### Shear modulus, longitudinal speed of sound, elastic constant C33 and elastic constant C11 of crystals of space group P-6m2

This brief covers 15 crystals of space group P-6m2. For each, it gives shear modulus, longitudinal speed of sound, elastic constant C33 and elastic constant C11. The values come from PET-OMat-S calculations run in UPET.

| crystal | shear modulus (GPa) | longitudinal speed of sound (km/s) | C33 (GPa) | C11 (GPa) |
|---|---|---|---|---|
| RbTl6Au4 | 6.3 | 1.9 | 37.47 | 44 |
| LiLa2ZnIn2 | 15.7 | 3.2 | 35.74 | 78 |
| Sc7V | 20.4 | 5.0 | 95.97 | 79 |
| Zr7V | 21.6 | 4.4 | 161.67 | 115 |
| La2Co2I | 24.8 | 3.5 | 96.75 | 94 |
| RbAl6Au4 | 33.6 | 3.9 | 113.79 | 120 |
| Mn6GaSn | 48.8 | 4.2 | 167.06 | 142 |
| DyFePt4 | 53.6 | 3.9 | 303.43 | 234 |
| Co3Ge2 | 58.1 | 5.3 | 294.30 | 230 |
| Ti4SiGe | 74.2 | 6.7 | 293.44 | 231 |
| ScV2IN2 | 74.6 | 6.0 | 258.55 | 230 |
| W3Mo2N5 | 130.2 | 6.3 | 580.26 | 576 |
| NiRu3 | 137.3 | 6.3 | 484.81 | 467 |
| Nb2CrN3 | 157.3 | 8.0 | 690.14 | 491 |
| Zr2Nb3N5 | 167.6 | 8.1 | 631.14 | 483 |

Sorting by shear modulus roughly sorts by longitudinal speed of sound too. The crystals with a higher shear modulus mostly show a higher longitudinal speed of sound. Not every pair fits. For DyFePt4, the shear modulus is 53.6 GPa, higher than the 20.4 GPa of Sc7V. Its longitudinal speed of sound of 3.9 km/s is lower than the 5.0 km/s of Sc7V. At the top of the longitudinal speed of sound range is Zr2Nb3N5, with 8.1 km/s. At the bottom is RbTl6Au4, with 1.9 km/s. Mean longitudinal speed of sound: 7.1 km/s for the 4 crystals that contain nitrogen, 4.4 km/s for all others.